For 11 crystals of space group Pmmm I calculated the density of states near the Fermi level, volume per atom and density with PBE, using Quantum ESPRESSO 7.5. The results are in the table below. Mean atomic masses are not from the calculations but from the formulas.

\begin{tabular}{lrrrr}
\hline
crystal & mean atomic mass (u) & DOS within 0.2 eV of the Fermi level (states/eV per atom) & volume per atom (Å³) & density (g/cm³) \\
\hline
NiPdPt2 & 139 & 1.566 & 14.48 & 15.92 \\
MnNi2Pt & 92 & 1.199 & 12.87 & 11.86 \\
CoNiPdRu & 81 & 1.220 & 13.00 & 10.38 \\
CoCu2Ag & 73 & 0.919 & 13.22 & 9.23 \\
TiTaAl2 & 71 & 0.650 & 16.47 & 7.13 \\
Mn2Al4NiHg & 60 & 0.482 & 14.37 & 6.89 \\
SrZrRuPbO6 & 58 & 0.484 & 13.45 & 7.20 \\
ZrHfTi2N4 & 53 & 0.413 & 10.90 & 8.02 \\
ZrTiSi2 & 49 & 0.520 & 16.35 & 4.96 \\
BaSrCoNiO5 & 47 & 0.796 & 13.07 & 5.97 \\
Mn2ZnAl4Ni & 43 & 0.424 & 13.37 & 5.31 \\
\hline
\end{tabular}

The highest density in the table belongs to NiPdPt2 (15.92 g/cm³), the lowest to ZrTiSi2 (4.96 g/cm³). Sorting by density puts the crystals roughly, but not exactly, in order of rising mean atomic mass. One case against the trend: for ZrHfTi2N4 the density is 8.02 g/cm³ and the mean atomic mass is 53 u, for TiTaAl2 the density is 7.13 g/cm³ and the mean atomic mass is 71 u. The higher density here comes with the lower mean atomic mass. TiTaAl2 is less dense than ZrHfTi2N4 even though its atoms are heavier. The reason is that they take up more room, with a volume per atom of 16.47 Å³ against 10.90 Å³. Density is mean atomic mass over volume per atom, so the larger volume outweighs the extra mass.